Calculated effective hole mass and effective electron mass of crystals that contain sulfur

Below are 13 crystals that contain sulfur with their effective hole mass and effective electron mass, as calculated in GPAW with LDA. We relaxed the structures with r2SCAN+rVV10 first and then ran the calculations on them. Keep in mind that the mean atomic mass is worked out from the formula alone.

| crystal | mean atomic mass (u) | hole mass (mₑ) | electron mass (mₑ) |
|---|---|---|---|
| WMo3Te3Se3S2 (Pm) | 96.3 | 1.24 | 0.716 |
| W2Mo2Se7S (P3m1) | 95.4 | 1.21 | 0.695 |
| Sn4TeSeS2 (Pm) | 93.2 | 0.73 | 0.278 |
| Sn4Se3S (Pm) | 93.0 | 0.35 | 0.211 |
| Ge2Sn2TeSe2S (Pm) | 87.5 | 0.51 | 0.229 |
| CdSn5S6 (Pm) | 74.9 | 0.33 | 0.363 |
| Ge4Se3S (Cc) | 69.9 | 1.61 | 0.256 |
| Ge4Se3S (P-1) | 69.9 | 1.20 | 0.248 |
| Ge4Se3S (Cm) | 69.9 | 1.35 | 0.246 |
| In2Ge2S5 (P-3m1) | 59.5 | 0.78 | 0.289 |
| GeSnS4 (P-3m1) | 53.3 | 0.66 | 0.377 |
| Sc2Ge2S5 (P-3m1) | 43.9 | 0.66 | 0.346 |
| MgSnP2S6 (C2) | 39.7 | 0.94 | 0.831 |

The largest effective electron mass in the table belongs to MgSnP2S6 (0.831 mₑ), the smallest effective electron mass to Sn4Se3S (0.211 mₑ). For these crystals, knowing the effective electron mass tells you little about the effective hole mass. The 7 crystals that contain germanium have a mean effective electron mass of 0.284 mₑ, the others one of 0.516 mₑ.